Crystals that contain indium, computed band gap, formation energy and density

For 18 crystals that contain indium, the band gap, formation energy and density were calculated in SIESTA 5.4.2 with PBEsol+D3. The results are tabulated here. The column of mean atomic mass comes from the chemical formula alone.

```
crystal     structure  band gap (eV)  formation energy (eV/atom)  mean atomic mass (u)  density (g/cm³)
In6SbAs3N2       P3m1            0.0                       0.035                    89            6.007
In2PN              Cm            0.0                      -0.054                    69            5.678
GaInSb2          P3m1            0.0                      -0.064                   107            5.646
AlIn6Sb7          R3m            0.0                      -0.072                   112            5.522
GaInSb2         F-43m            0.0                      -0.078                   107            5.633
In2SbP          P-4m2            0.0                      -0.083                    96            5.365
In8Sb7As         Fmm2            0.0                      -0.092                   115            5.696
In4As2PN           Pm            0.0                      -0.109                    82            5.705
GaInSbP         I-4m2            0.0                      -0.119                    84            5.201
In6SbAs3P2         Cm            0.0                      -0.167                    91            5.389
AlIn4SbAs4        I-4            0.1                      -0.223                    91            5.374
GaInAs2          P3m1            0.0                      -0.228                    84            5.458
GaIn2As3        I-4m2            0.0                      -0.239                    87            5.497
Ga4InAs4P          Cm            0.5                      -0.305                    72            5.184
In4TeSe2S        P3m1            0.2                      -0.474                    97            5.495
In4Se3S          P3m1            0.3                      -0.546                    91            5.503
Al2GaIn3N6         Cm            0.7                      -0.689                    46            5.859
AlGa3In2N6       P31m            1.3                      -0.719                    46            6.102
```

- AlGa3In2N6 sits at the bottom in formation energy with -0.719 eV/atom. In6SbAs3N2 sits at the top with 0.035 eV/atom.
- A larger band gap mostly goes with a lower formation energy in this table.
- AlIn4SbAs4 has a larger band gap than GaIn2As3 (0.1 eV against 0.0 eV). Its formation energy is nevertheless higher: -0.223 eV/atom against -0.239 eV/atom.
- Of the listed crystals, 9 contain antimony. Their mean formation energy is -0.096 eV/atom, against -0.374 eV/atom for the remainder.